The following table gives change in volume per atom, substitution energy and distance to the site's neighbours for 14 bismuth-doped crystals that contain sulfur. These are calculated values, obtained with UPET at the PET-OMat-S+D3(BJ) level.

| crystal | crystal structure | defect | change in volume (%) | substitution energy (eV) | mean distance to neighbours (Å) |
|---|---|---|---|---|---|
| WSnSeS3 | P3m1 | Bi-doped, −1% biaxial strain in the (0001) plane, cell of 24 atoms | 0.750 | 1.742 | 2.8801 |
| WSeS | C2/m | Bi-doped, cell of 24 atoms | 2.417 | 1.943 | 2.8478 |
| WMo3Se3S5 | Pm | Bi-doped, cell of 24 atoms | 1.679 | 1.559 | 2.8516 |
| ZrSnSeS3 | P3m1 | Bi-doped, cell of 24 atoms | 1.579 | 1.213 | 2.7209 |
| Mo2TeS3 | P3m1 | Bi-doped, cell of 24 atoms | 0.278 | 0.811 | 2.9024 |
| HfS3 | P2_1/m | Bi-doped, cell of 32 atoms | 2.226 | 4.337 | 2.9074 |
| Mo2Se3S | P3m1 | Bi-doped, cell of 24 atoms | 4.514 | 4.971 | 2.8047 |
| W3MoSe4S4 | P3m1 | Bi-doped, cell of 36 atoms | 1.952 | 2.458 | 2.8456 |
| Rb2MnS2 | Ibam | Bi-doped, cell of 30 atoms | 4.298 | 1.964 | 2.8227 |
| WMoSeS3 | P3m1 | Bi-doped, cell of 36 atoms | 1.218 | 1.631 | 2.8766 |
| GaS | P6_3/mmc | Bi-doped, cell of 32 atoms | 3.881 | 2.829 | 2.7094 |
| HfSeS | P3m1 | Bi-doped, +1.5% biaxial strain in the (0001) plane, cell of 27 atoms | 1.840 | 3.515 | 2.9427 |
| Hf2Se3S | P3m1 | Bi-doped, cell of 24 atoms | 2.265 | 3.508 | 2.9799 |
| Cu2ZnSnS4 | I-42m | Bi-doped, cell of 32 atoms | 1.448 | 1.165 | 2.6425 |

Crystals whose substitution energy is higher mostly show a larger change in volume per atom as well. Bi-doped HfS3 and Bi-doped Rb2MnS2 are an exception: the substitution energy of Bi-doped HfS3 is higher (4.337 eV against 1.964 eV), but its change in volume per atom of 2.226 % is smaller than that of Bi-doped Rb2MnS2 (4.298 %). The highest substitution energy belongs to Bi-doped Mo2Se3S (4.971 eV) and the lowest to Bi-doped Mo2TeS3 (0.811 eV). The defects are neutral, and their energies are for atoms exchanged with the pure elements.